**Screening results: formation energy and mean nearest-neighbour distance for crystals that contain niobium**

For this screening we calculated the formation energy and mean nearest-neighbour distance of 15 crystals that contain niobium using PET-OMat-S as implemented in UPET 0.3.1, and the results are collected in the table.

| crystal | structure | formation energy (eV/atom) | mean nearest-neighbour distance (Å) |
|---|---|---|---|
| HfNb5Ge3C3 | P3m1 | 0.1712 | 2.29 |
| Nb3W | P2/m | -0.0033 | 2.82 |
| TiNb5Ru7W | Amm2 | -0.1844 | 2.65 |
| TiNbAl4 | F222 | -0.1941 | 2.73 |
| NbAl6W | C2/m | -0.2807 | 2.70 |
| NbMn2Al | Heusler | -0.2821 | 2.60 |
| ZrNb3Si4 | Pmmm | -0.3684 | 2.62 |
| TiNb2PdSi4 | Pm | -0.4643 | 2.53 |
| NbSi2 | P6_222 | -0.5380 | 2.59 |
| Ta2Nb4C3 | C2/m | -0.5487 | 2.20 |
| TaNbN2 | P3m1 | -0.7505 | 2.00 |
| TaNb3N4 | Pmm2 | -1.1626 | 2.24 |
| HfTaNb2N4 | P2/m | -1.1636 | 2.21 |
| HfNb2N3 | P4/mmm | -1.2305 | 2.20 |
| Hf2NbN3 | P-3m1 | -1.5396 | 2.23 |

Among these crystals, Nb3W has the largest mean nearest-neighbour distance, at 2.82 Å, while TaNbN2 has the smallest mean nearest-neighbour distance, at 2.00 Å. The mean nearest-neighbour distance and the formation energy follow each other fairly well. A larger mean nearest-neighbour distance usually means a higher formation energy. Compare NbAl6W with HfNb5Ge3C3: the mean nearest-neighbour distance is larger for NbAl6W (2.70 Å against 2.29 Å), while the formation energy is lower (-0.2807 eV/atom against 0.1712 eV/atom). We also see an exception in Hf2NbN3 compared with TaNbN2. At 2.23 Å, Hf2NbN3 has a larger mean nearest-neighbour distance than TaNbN2 (2.00 Å), but a lower formation energy (-1.5396 eV/atom against -0.7505 eV/atom). A nearly equal mean nearest-neighbour distance, 2.20 Å for Ta2Nb4C3 and 2.23 Å for Hf2NbN3, does not mean a similar formation energy: here it is -0.5487 eV/atom against -1.5396 eV/atom.

Keep in mind that these calculations say nothing about whether every crystal here can be made. Some are known only on paper.